### Crystals that contain zinc: lattice thermal conductivity at 300 K, mean nearest-neighbour distance and formation energy

We ran PET-OMat-S calculations in UPET 0.3.1 for 20 crystals that contain zinc, and the table gives their lattice thermal conductivity at 300 K, mean nearest-neighbour distance and formation energy.

| crystal | structure | lattice thermal conductivity at 300 K (W/(m K)) | mean nearest-neighbour distance (Å) | formation energy (eV/atom) |
|---|---|---|---|---|
| LiZnSb | P6_3mc | 2 | 2.7546 | -0.3699 |
| Zn2Cd2Te3Se | P3m1 | 2 | 2.6817 | -0.4714 |
| NaZnP | P4/nmm | 2 | 2.6625 | -0.4174 |
| ZnCd3Se4 | P3m1 | 4 | 2.6107 | -0.6271 |
| SrZn2P2 | P-3m1 | 6 | 2.5941 | -0.7013 |
| CaZn2P2 | P-3m1 | 5 | 2.5425 | -0.7112 |
| LiZnP | half-Heusler | 7 | 2.4899 | -0.5683 |
| ZnCd3S4 | P3m1 | 8 | 2.4893 | -0.6671 |
| ZnSe | wurtzite | 14 | 2.4852 | -0.7095 |
| ZnCu2PbSe4 | I-4 | 4 | 2.4715 | -0.3326 |
| ZnHg3S4 | P-43m | 1 | 2.4595 | -0.2858 |
| Zn2CdSeS2 | I-4m2 | 12 | 2.4308 | -0.7136 |
| ZnHgS2 | P6_3mc | 2 | 2.4184 | -0.4337 |
| CdZnS2 | P6_3mc | 9 | 2.4118 | -0.7026 |
| Zn5TeSeS3 | R3m | 7 | 2.4067 | -0.6827 |
| Zn2CdS3 | I-4m2 | 13 | 2.4009 | -0.7473 |
| Zn2SeS | I-42d | 15 | 2.3958 | -0.7598 |
| Zn5CdSe2S4 | P3m1 | 7 | 2.3893 | -0.7392 |
| ZnBeS2 | P6_3mc | 23 | 2.1763 | -0.8909 |
| Ca2ZnN2 | I4/mmm | 9 | 2.0664 | -0.7579 |

The formation energy and the lattice thermal conductivity at 300 K tend to move in opposite directions: a higher formation energy usually comes with a lower lattice thermal conductivity at 300 K. An exception appears with ZnCd3S4 (formation energy -0.6671 eV/atom, lattice thermal conductivity at 300 K 8 W/(m K)) and CaZn2P2 (formation energy -0.7112 eV/atom, lattice thermal conductivity at 300 K 5 W/(m K)): the crystal with the higher formation energy, ZnCd3S4, has the higher lattice thermal conductivity at 300 K. The highest lattice thermal conductivity at 300 K in the table belongs to ZnBeS2, at 23 W/(m K). At the other end is ZnHg3S4, with 1 W/(m K). With a formation energy of -0.7112 eV/atom for CaZn2P2 and -0.7095 eV/atom for ZnSe, the two are close in formation energy. Their lattice thermal conductivities at 300 K, 5 W/(m K) and 14 W/(m K), are clearly apart.